The table lists the band gap, effective electron mass, effective hole mass and formation energy of 10 crystals of space group P1, as calculated at the PBEsol level with VASP.

| crystal | band gap (eV) | electron mass (mₑ) | hole mass (mₑ) | formation energy (eV/atom) |
|---|---|---|---|---|
| ScTiInSiO7 | 3.436 | 0.919 | 1.7 | -2.851 |
| HfSiSnO6 | 3.195 | 0.607 | 3.8 | -2.559 |
| ScGaSiGeO7 | 3.838 | 0.438 | 2.9 | -2.528 |
| Si2SnS3O3 | 1.892 | 0.459 | 1.9 | -1.387 |
| Zr2HfSi3N8 | 2.506 | 1.051 | 1.5 | -1.265 |
| Al4GaInN6 | 2.597 | 0.251 | 0.7 | -1.093 |
| MgZnSiGeN4 | 2.945 | 0.279 | 1.3 | -0.826 |
| Li4Al2Ga2Te5Se3 | 1.851 | 0.483 | 0.4 | -0.748 |
| AlGa4InAs3P3 | 0.871 | 0.085 | 0.1 | -0.333 |
| AlGa3In8P12 | 0.840 | 0.078 | 0.2 | -0.264 |

- Among the crystals listed, the effective electron mass is largest for Zr2HfSi3N8, at 1.051 mₑ, and smallest for AlGa3In8P12, at 0.078 mₑ.
- The formation energy and the effective electron mass are found to change in opposite directions in most cases.
- Zr2HfSi3N8 goes against this: its formation energy is higher than that of HfSiSnO6 (-1.265 eV/atom against -2.559 eV/atom), yet its effective electron mass is larger (1.051 mₑ against 0.607 mₑ).
- An exception is likewise recorded for Li4Al2Ga2Te5Se3 relative to ScGaSiGeO7. The higher formation energy belongs to Li4Al2Ga2Te5Se3, at -0.748 eV/atom against -2.528 eV/atom, yet an effective electron mass of 0.483 mₑ is obtained for Li4Al2Ga2Te5Se3, which is larger than the 0.438 mₑ of ScGaSiGeO7.

Band gaps obtained with PBEsol usually fall below the measured values.